Calculated maximum atomic spin moment and gap between filled and empty levels for point defects in crystals that contain oxygen

I ran r2SCANh calculations in the unnamed plane-wave code for 13 point defects in crystals that contain oxygen, and the table collects the resulting maximum atomic spin moment and gap between filled and empty levels.

```
crystal    crystal structure                      defect  max. spin moment of an atom (μB)  gap between filled and empty levels (eV)
CrIn2TeO8               Cmmm   F-doped, cell of 24 atoms                              2.51                                       1.4
Mg2VO3                  Immm   S-doped, cell of 36 atoms                              2.35                                       3.1
ScTaO4                  P2/c                      25% Ir                              0.96                                       1.1
SrTiO3                I4/mcm   K-doped, cell of 40 atoms                              0.43                                       0.3
HfO2                  P2_1/c  As-doped, cell of 24 atoms                              0.43                                       1.8
ZnAg2SiO4                 Pc  Au-doped, cell of 32 atoms                              0.30                                       0.9
GeNi2O4               spinel  Br-doped, cell of 28 atoms                              1.72                                       0.8
Sc2Ge2O7                C2/m   P-doped, cell of 33 atoms                              0.40                                       2.0
Si2N2O                Cmc2_1  Mo-doped, cell of 60 atoms                              1.07                                       2.9
SiO2                   I-42d                    12.5% Fe                              3.19                                       1.9
TaNO                    C2/m  Pb-doped, cell of 48 atoms                              0.65                                       1.6
Ca2SnO4                 Pbam   P-doped, cell of 28 atoms                              0.53                                       1.4
LiLa2FeO6                R-3  Ir-doped, cell of 40 atoms                              2.62                                       1.0
```

The gap between filled and empty levels does not say much about the maximum atomic spin moment here. The two do not follow any clear pattern. The largest gap between filled and empty levels in the table belongs to S-doped Mg2VO3 (3.1 eV), and the smallest to K-doped SrTiO3 (0.3 eV).